### Values of change in volume per atom, maximum gap near the Fermi level and distance to the site's neighbours for point defects in crystals that contain sulfur

Calculations with LDA in Quantum ESPRESSO yield the change in volume per atom, maximum gap near the Fermi level and distance to the site's neighbours of the 9 point defects in crystals that contain sulfur in the table.

```
crystal,crystal structure,defect,change in volume (%),max. gap near the Fermi level (eV),mean distance to neighbours (Å)
Mo2TeSe2S,P3m1,12.5% Sb,3.35,0.23,2.81
RhSbS,P2_13,25% Cl,2.22,0.45,2.54
Na2SO4,Fddd,16.7% V,2.07,4.09,1.70
ZrTiPb2S2O4,I4mm,"Br-doped, cell of 30 atoms",1.23,1.32,2.64
ZnS,zinc blende,6.25% Ag,0.80,1.89,2.41
Cd8Se7S,Pm,7.14% As,-0.21,0.29,2.55
ZnAlInS4,I-4,"Ge-doped, cell of 35 atoms",-0.40,1.47,2.40
Cd4Se3S,Cm,16.7% As,-0.44,0.28,2.55
BeCdSeS,R3m,"N-doped, cell of 28 atoms",-3.42,1.71,1.58
```

No crystal in the table exceeds the maximum gap near the Fermi level of Na2SO4 with 16.7% V (4.09 eV), and none falls below that of Mo2TeSe2S with 12.5% Sb (0.23 eV). Where the maximum gap near the Fermi level is larger, the distance to the site's neighbours is mostly smaller. An exception is Br-doped ZrTiPb2S2O4: its maximum gap near the Fermi level is larger than that of Cd8Se7S with 7.14% As (1.32 eV against 0.29 eV), yet its distance to the site's neighbours is larger (2.64 Å against 2.55 Å). Averaged over the 4 crystals that contain selenium, the maximum gap near the Fermi level is 0.63 eV, against 1.84 eV for the rest.